### Calculated band gap and net spin moment per atom for crystals that contain fluorine

Take 16 crystals that contain fluorine. Their band gap and net spin moment per atom were worked out with r2SCAN in the unnamed code, and that is what the table shows. The geometries used here come from an earlier relaxation with PBE. Keep in mind that the mean atomic mass is fixed by the formula and isn't calculated.

\begin{tabular}{lrrrr}
\hline
crystal & structure & mean atomic mass (u) & band gap (eV) & net moment per atom (μB) \\
\hline
FeF3 & R-3c & 28 & 1.517 & 1.25 \\
Cr2F5 & C2/c & 28 & 0.705 & 1.00 \\
Mo2F5 & C2/c & 41 & 1.404 & 1.00 \\
MnGa2FeF10 & C2/m & 31 & 1.375 & 0.64 \\
FeCuRh2F12 & P-1 & 35 & 0.178 & 0.44 \\
CsLiCoF4 & P4/mmm & 39 & 0.000 & 0.43 \\
NiCuRh2F12 & P-1 & 35 & 0.000 & 0.31 \\
FeCuPt2F12 & P-1 & 46 & 0.000 & 0.31 \\
TiF3 & ReO3 type & 26 & 0.000 & 0.25 \\
ZnCdCu2F8 & Cmme & 38 & 1.871 & 0.17 \\
ZnCdCu2F8 & Cccm & 38 & 1.859 & 0.17 \\
ZnCuF4 & I4/mcm & 34 & 1.882 & 0.17 \\
K4PtMoF12 & R-3m & 38 & 0.603 & 0.11 \\
K4CrPtF12 & R-3m & 35 & 0.000 & 0.11 \\
FeF2 & rutile & 31 & 1.268 & 0.00 \\
NiF2 & rutile & 32 & 3.002 & 0.00 \\
\hline
\end{tabular}

Knowing the net spin moment per atom of a crystal here doesn't tell you much about its band gap, since the two aren't related in any obvious way.